VASP 6.6.1 calculations with r2SCAN give the volume per atom and density listed here for 6 elemental crystals.

```
crystal	structure	volume per atom (Å³)	density (g/cm³)
Fe	I4_1/amd	13.06	7.10
Li	I4/mmm	18.80	0.61
Cd	fcc	21.87	8.54
Hf	I4/mmm	22.37	13.25
Tl	C2/c	30.12	11.27
Pb	fcc	31.16	11.04
```

The density is highest for Hf, at 13.25 g/cm³, and lowest for Li, at 0.61 g/cm³. Where the density is higher, the volume per atom is usually larger too. Hf does not fit this trend. Its density is higher than that of Pb (13.25 g/cm³ against 11.04 g/cm³), yet its volume per atom is smaller (22.37 Å³ against 31.16 Å³). Density follows from two numbers: mean atomic mass and volume per atom. Divide the first, in u, by the second, in Å³, and multiply by 1.6605 to obtain g/cm³.